The following table reports calculated maximum atomic spin moment, substitution energy and gap between filled and empty levels for 7 point defects in crystals that contain scandium. The calculations were made with r2SCAN, and VASP was used throughout.

| crystal | crystal structure | defect | max. spin moment of an atom (μB) | substitution energy (eV) | gap between filled and empty levels (eV) |
|---|---|---|---|---|---|
| ScAlN2 | P3m1 | O-doped, cell of 36 atoms | 0.083 | -1.960 | 0.00 |
| Sc2O3 | C2/m | Ti-doped, cell of 45 atoms | 0.769 | 2.062 | 0.53 |
| ScAl2In3N6 | P31m | Hg-doped, cell of 36 atoms | 0.198 | 3.813 | 0.00 |
| ScN | zinc blende | Pb-doped, cell of 32 atoms | 0.140 | 5.715 | 0.39 |
| YScSi2O7 | C2 | Ga-doped, cell of 33 atoms | 0.595 | 5.920 | 0.50 |
| Sc2AlInO6 | R3 | Pb-doped, cell of 40 atoms | 0.252 | 7.011 | 0.43 |
| Sc2Si2O7 | C2/m | Pb-doped, cell of 33 atoms | 0.266 | 7.680 | 0.50 |

The 4 crystals that contain oxygen have a mean gap between filled and empty levels of 0.49 eV, while the remaining crystals have a mean of 0.13 eV. As a rule, the gap between filled and empty levels and the maximum atomic spin moment rise together in this table, although individual crystals may depart from this. An exception is found in Pb-doped ScN and Hg-doped ScAl2In3N6. The gap between filled and empty levels of Pb-doped ScN is larger (0.39 eV against 0.00 eV), but its maximum atomic spin moment, at 0.140 μB, is smaller than that of Hg-doped ScAl2In3N6, at 0.198 μB.

The energies given here are for neutral defects and assume exchange of atoms with the pure elements.